Below are 10 crystals of space group Amm2 with their minimum direct gaps. The values come from G0W0@r2SCAN calculations in VASP. All structures were first relaxed using HSE06. The mean atomic mass is not a calculated result. It follows from the formula.

| crystal | mean atomic mass (u) | minimum direct gap (eV) |
|---|---|---|
| TlSbF8 | 47.81 | 4.4 |
| Li8SnPbO8 | 28.30 | 4.1 |
| TaTlF8 | 53.73 | 4.9 |
| Li8SiSnO8 | 18.35 | 6.4 |
| NbTlF8 | 44.93 | 5.0 |
| Li8TiSnO8 | 19.45 | 6.1 |
| Li8GeSnO8 | 20.83 | 6.1 |
| VTlF8 | 40.73 | 5.0 |
| B8SbAsP6 | 29.31 | 1.8 |
| Li8ZrSnO8 | 21.86 | 5.9 |

There is a general tendency for the minimum direct gap to decrease as the mean atomic mass increases. TaTlF8 and B8SbAsP6 go against this: TaTlF8 has the higher mean atomic mass (53.73 u against 29.31 u), yet its minimum direct gap is larger (4.9 eV against 1.8 eV). Likewise, NbTlF8 and Li8SnPbO8 do not follow the pattern. NbTlF8 has the higher mean atomic mass, 44.93 u against 28.30 u. Its minimum direct gap, however, is larger than the one obtained for Li8SnPbO8: 5.0 eV compared with 4.1 eV. At 6.4 eV, the minimum direct gap of Li8SiSnO8 is the largest in the table. That of B8SbAsP6, 1.8 eV, is the smallest. Not every crystal here need be one that can be made, since some exist only on paper, and the calculations do not settle this.